## Computed density, formation energy and density of states near the Fermi level for crystals that contain molybdenum

The table reports density, formation energy and density of states near the Fermi level for 8 crystals that contain molybdenum. These values were not measured but calculated, with r2SCAN in VASP. The mean atomic mass listed in the table is obtained from the formula alone, not from the calculations.

| crystal | density (g/cm³) | formation energy (eV/atom) | mean atomic mass (u) | DOS within 0.2 eV of the Fermi level (states/eV per atom) |
|---|---|---|---|---|
| TaAlW5Mo (R3m) | 15.86 | 0.01 | 152.9 | 0.62 |
| WMo3 (C2/m) | 12.42 | 0.00 | 117.9 | 0.51 |
| Nb2Mo3 (I4/mmm) | 9.54 | -0.09 | 94.7 | 0.52 |
| HfNb2MoC4 (C2/m) | 9.35 | -0.63 | 63.5 | 0.41 |
| TiMo (Pmm2) | 7.45 | -0.08 | 71.9 | 1.04 |
| Ti2MoN3 (P-3m1) | 6.67 | -1.40 | 39.0 | 0.49 |
| ZrTiMo2Si4 (Pm) | 6.11 | -0.49 | 55.4 | 0.66 |
| TiNbAl5Mo (P4/mmm) | 4.91 | -0.32 | 46.5 | 0.49 |

Crystals with a higher density tend to have a higher mean atomic mass as well. One deviation is seen for HfNb2MoC4 compared with TiMo: the density is higher for HfNb2MoC4 (9.35 g/cm³) than for TiMo (7.45 g/cm³), whereas the mean atomic mass of HfNb2MoC4 (63.5 u) is lower than that of TiMo (71.9 u). Although the atoms of TiMo are heavier, it is less dense than HfNb2MoC4. This is explained by the room they take up, with a volume per atom of 16.024 Å³ against 11.280 Å³. The highest density in the table is found for TaAlW5Mo (15.86 g/cm³), and the lowest density for TiNbAl5Mo (4.91 g/cm³). Averaged over the 4 crystals that contain titanium, the density is 6.29 g/cm³. For the other crystals, the average is 11.79 g/cm³.